Table of minimum direct gap, volume per atom and effective electron mass for crystals of four elements

This table covers 12 crystals of four elements. The minimum direct gap, volume per atom and effective electron mass shown for each were calculated with revTPSS, with VASP 6.6.1 as the code.

| crystal | structure | minimum direct gap (eV) | volume per atom (Å³) | electron mass (mₑ) |
|---|---|---|---|---|
| Zn2Hg2SnS5 | Imm2 | 1.11 | 23.506 | 0.33 |
| KScSn2O6 | Amm2 | 2.09 | 13.608 | 0.22 |
| SrCaSn2O6 | Fm-3m | 1.62 | 13.404 | 0.20 |
| HfSiSn2O8 | Cmmm | 2.16 | 11.250 | 0.28 |
| ScAlGa2O6 | R3 | 3.75 | 10.059 | 0.35 |
| Mg4SiSnO8 | P3m1 | 2.96 | 11.409 | 0.41 |
| ZnCdSnO3 | Pmm2 | 0.79 | 17.246 | 0.39 |
| ScInB2S6 | R-3 | 1.79 | 19.445 | 0.78 |
| Zn3TeSeS | Imm2 | 1.34 | 22.921 | 0.13 |
| Rb2TaNbO6 | Fm-3m | 1.75 | 13.305 | 0.39 |
| TiGe2SnO6 | P4/mmm | 1.91 | 12.318 | 0.27 |
| LaLuAl2O6 | Imm2 | 4.36 | 10.300 | 0.76 |

- Looking at the minimum direct gap, LaLuAl2O6 comes out on top with 4.36 eV, and ZnCdSnO3 comes last with 0.79 eV.
- Crystals with a larger volume per atom tend to have a smaller minimum direct gap, though not in every case.
- One exception is KScSn2O6 compared with Rb2TaNbO6: KScSn2O6 has the larger volume per atom of the two (13.608 Å³ against 13.305 Å³), yet its minimum direct gap is larger (2.09 eV against 1.75 eV).